This table gives band gaps for 9 crystals that contain phosphorus. None of these values are measured. They come from PBEsol calculations carried out in VASP. Structural relaxation was done beforehand with PBE. The mean atomic mass in the table is not a result of the calculations. It follows directly from the formula.

| crystal | band gap (eV) | mean atomic mass (u) |
|---|---|---|
| AlGa2In3As3P3 (P31m) | 0.000 | 69.05 |
| InP (zinc blende) | 0.347 | 72.90 |
| MoP2 (C2/m) | 0.000 | 52.63 |
| LiP5 (Pna2_1) | 1.188 | 26.97 |
| K3P (P6_3/mmc) | 0.191 | 37.07 |
| Nb4Pd3P8 (P-4m2) | 0.000 | 62.58 |
| AlIn2P3 (Imm2) | 1.080 | 58.26 |
| Al2PN (P3m1) | 0.000 | 24.74 |
| B2PN (P3m1) | 0.271 | 16.65 |

Knowing the mean atomic mass of a crystal in this table tells you little about its band gap.